### Crystals that contain oxygen: calculated mean nearest-neighbour distance, density and maximum atomic spin moment

Listed below are 7 crystals that contain oxygen together with their mean nearest-neighbour distance, density and maximum atomic spin moment. These values were obtained from PBEsol calculations in the unnamed plane-wave code. Unlike the other columns, the mean atomic mass derives from the chemical formula alone. Whether all of these crystals can be made is not shown by calculations of this kind. Several may exist only on paper.

```
crystal    structure  mean nearest-neighbour distance (Å)  mean atomic mass (u)  density (g/cm³)  max. spin moment of an atom (μB)
Nd2NiO4         Fmmm                                2.066                  58.7              8.0                               2.9
Gd2TiCoO6      Fm-3m                                2.037                  51.7              8.0                               6.7
BaHfV2O7        Imma                                1.971                  48.2              6.7                               1.1
CdNi2O4       I4_1/a                                1.907                  42.0              6.5                               0.7
Sr2CuTeO6       I4/m                                2.077                  46.2              6.2                               0.6
NbRuO4         I-4m2                                1.992                  43.0              6.1                               0.2
Ce2NbVO8         I-4                                1.911                  46.0              6.0                               0.7
```

The data indicate that maximum atomic spin moment and density tend to increase together. A larger maximum atomic spin moment is mostly accompanied by a higher density. One exception is Ce2NbVO8, compared with Sr2CuTeO6. Although the maximum atomic spin moment of Ce2NbVO8 is larger (0.7 μB against 0.6 μB), its density (6.0 g/cm³) is lower than that of Sr2CuTeO6 (6.2 g/cm³). The largest maximum atomic spin moment in the table belongs to Gd2TiCoO6 (6.7 μB). The smallest belongs to NbRuO4 (0.2 μB).